## Calculated values for crystals of space group P6_3/mcm: density and volume per atom

Collected below are the density and volume per atom of 14 crystals of space group P6_3/mcm, obtained from PBE calculations carried out with CP2K.

| crystal | density (g/cm³) | volume per atom (Å³) |
|---|---|---|
| La5Sn3 | 6.2 | 35.15 |
| Hf3W2Si3 | 12.3 | 16.66 |
| Hf5CuSn3 | 11.6 | 20.95 |
| La5Pb3 | 7.6 | 35.99 |
| La5Sb3 | 6.6 | 33.58 |
| Hf5CoSn3 | 11.6 | 20.85 |
| Nb5Si3 | 7.0 | 16.37 |
| Hf5GaSn3 | 11.4 | 21.25 |
| Nb3W2Si3 | 9.7 | 15.66 |
| Nb5C6 | 6.7 | 12.13 |
| Zr5Ge3 | 6.9 | 20.17 |
| Zr3W2Si3 | 8.8 | 17.14 |
| La5Bi3 | 7.8 | 35.19 |
| Nb5N6 | 7.3 | 11.31 |

No crystal in the table exceeds Hf3W2Si3 in density (12.3 g/cm³), and none falls below La5Sn3 (6.2 g/cm³). The volume per atom gives little indication of the density here. Density is the mean atomic mass divided by the volume per atom. With the mass in u and the volume in Å³, multiplying by 1.6605 gives g/cm³. The 4 crystals that contain hafnium have a mean density of 11.7 g/cm³, compared with 7.5 g/cm³ for the rest. Despite an almost equal volume per atom, 16.66 Å³ for Hf3W2Si3 and 16.37 Å³ for Nb5Si3, the two crystals show a distinctly different density: 12.3 g/cm³ and 7.0 g/cm³, respectively.